In this example, VASP and r2SCAN+rVV10 were used to calculate the minimum direct gaps for 14 crystals of space group Cm, and the results are collected in the table below. For the geometry, the structures were taken as relaxed earlier with r2SCAN+D3(BJ). The mean atomic mass in the table is not a calculated result. It follows directly from the chemical formula.

| crystal | mean atomic mass (u) | minimum direct gap (eV) |
|---|---|---|
| Bi3SbTe6 | 151.43 | 0.553 |
| Bi2Sb4Te8Se | 133.65 | 0.450 |
| In4Bi2Te8Se | 131.80 | 0.448 |
| W2TeSe2S | 114.21 | 1.352 |
| Sc4Bi2Te8Se | 113.17 | 0.892 |
| Sb4Te3Se3 | 110.68 | 0.241 |
| W4TeSe4S3 | 106.25 | 1.298 |
| Ga2In4TeSe5 | 93.43 | 0.699 |
| Hf2Sn2Se5S3 | 90.45 | 1.440 |
| W2Mo2Se5S3 | 87.55 | 1.413 |
| Mo4Se5S3 | 72.90 | 1.560 |
| MoSeS | 68.99 | 1.505 |
| TiSn3SeS7 | 58.95 | 0.667 |
| Al3B3PN5 | 17.87 | 1.982 |

Next, compare mean atomic mass and minimum direct gap. In this table, a higher mean atomic mass usually goes along with a smaller minimum direct gap. Looking closely, W2TeSe2S and TiSn3SeS7 do not fit the pattern. The mean atomic mass is 114.21 u for W2TeSe2S and 58.95 u for TiSn3SeS7, while the minimum direct gap is 1.352 eV for W2TeSe2S and 0.667 eV for TiSn3SeS7, so the minimum direct gap of W2TeSe2S is larger. Among these crystals, Al3B3PN5 has the largest minimum direct gap (1.982 eV). The smallest value, 0.241 eV, is found for Sb4Te3Se3. Of the crystals listed, 3 contain antimony. Their mean minimum direct gap is 0.415 eV, while the others have a mean of 1.205 eV. Calculations of this kind do not tell us whether all of these crystals can be made, and some of them exist only on paper.